## Calculated maximum atomic spin moments of crystals that contain iron

We report the maximum atomic spin moments of 11 crystals that contain iron. The values were obtained from r2SCAN calculations in VASP 6.6.1. Before these calculations, the structures were relaxed with PBE+U, which is a different method. Unlike the other columns, the mean atomic mass was not calculated but taken from the formula.

| crystal | mean atomic mass (u) | max. spin moment of an atom (μB) |
|---|---|---|
| Ba2FeHg2F10 (C2/m) | 61 | 3.84 |
| Fe3Bi2SbO9 (C2/m) | 57 | 4.03 |
| Ba2FeSn2O7 (P-42_1m) | 57 | 3.73 |
| Cs2FeNiF6 (R3m) | 49 | 3.68 |
| Na3FeAg3O4 (P6_3mc) | 47 | 3.73 |
| CsFe4O5F (C2/m) | 41 | 3.85 |
| Rb2Fe6O7 (Pnnm) | 41 | 3.56 |
| Ca3InFeO6 (R-3c) | 35 | 4.07 |
| ZnFeCoO4 (P4_122) | 35 | 4.12 |
| LiFeSO4 (Cmcm) | 23 | 2.99 |
| LiFeNO4 (P2_12_12_1) | 20 | 3.62 |

We find no clear link between the maximum atomic spin moment and the mean atomic mass in this set. Fe3Bi2SbO9 and Ca3InFeO6 match closely in maximum atomic spin moment (4.03 μB, 4.07 μB) but not in mean atomic mass (57 u, 35 u).